Results for crystals of two elements: volume per atom, density and density of states near the Fermi level

Calculations with TPSS in VASP gave the volume per atom, density and density of states near the Fermi level of the 12 crystals of two elements shown below. Unlike the other columns, the mean atomic mass requires no calculation, only the formula.

| crystal | volume per atom (Å³) | density (g/cm³) | DOS within 0.2 eV of the Fermi level (states/eV per atom) | mean atomic mass (u) |
|---|---|---|---|---|
| WSe3 (ReO3 type) | 30.011 | 5.820 | 0.720 | 105.2 |
| GeSn (wurtzite) | 28.569 | 5.561 | 0.037 | 95.7 |
| Si2Sn (P-3m1) | 24.202 | 4.000 | 0.312 | 58.3 |
| CeTi (R-3m) | 21.438 | 7.280 | 2.564 | 94.0 |
| Sc6O (P-31m) | 20.636 | 3.285 | 1.483 | 40.8 |
| In3Pt2 (P-3m1) | 20.277 | 12.032 | 0.235 | 146.9 |
| NiSb (NiAs type) | 17.055 | 8.785 | 0.508 | 90.2 |
| TaPd3 (I4/mmm) | 15.230 | 13.635 | 0.358 | 125.1 |
| NbRu3 (Cu3Au type) | 14.625 | 11.243 | 1.123 | 99.0 |
| NiIr7 (C2/m) | 13.943 | 20.904 | 1.109 | 175.5 |
| NiS (NiAs type) | 13.251 | 5.686 | 0.648 | 45.4 |
| NbC (NiAs type) | 12.054 | 7.227 | 0.517 | 52.5 |

Of all entries, NiIr7 has the highest density, at 20.904 g/cm³. Sc6O has the lowest, at 3.285 g/cm³. The density and the mean atomic mass broadly increase together across the table. The trend does not hold for NiSb against WSe3. Although NiSb has a higher density, 8.785 g/cm³ compared with 5.820 g/cm³, its mean atomic mass of 90.2 u is lower than the 105.2 u of WSe3. WSe3 is less dense than NiSb even though its atoms are heavier. The reason is the volume per atom: 30.011 Å³ for WSe3 against 17.055 Å³ for NiSb. Density equals the mean atomic mass divided by this volume.